Crystals of two elements compared by shear modulus and longitudinal speed of sound

The table lists the shear modulus and longitudinal speed of sound of 7 crystals of two elements. All values were calculated with PET-OMAD-S in UPET.

| crystal | structure | shear modulus (GPa) | longitudinal speed of sound (km/s) |
|---|---|---|---|
| W6C5 | C2/m | 188 | 6.16 |
| NbSb2 | C2/m | 65 | 4.73 |
| GaPt | P2_13 | 54 | 4.11 |
| MgCu3 | R-3m | 31 | 4.58 |
| Al3Cu | I4/mmm | 27 | 5.56 |
| SrHg | CsCl type | 18 | 2.65 |
| SrLi3 | Fm-3m | 1 | 3.01 |

The shear modulus ranges from 1 GPa for SrLi3 to 188 GPa for W6C5. A trend links the two properties. When the shear modulus is higher, the longitudinal speed of sound is usually higher as well. An exception is GaPt. Its shear modulus of 54 GPa is higher than the 27 GPa of Al3Cu. Its longitudinal speed of sound of 4.11 km/s is lower than the 5.56 km/s of Al3Cu.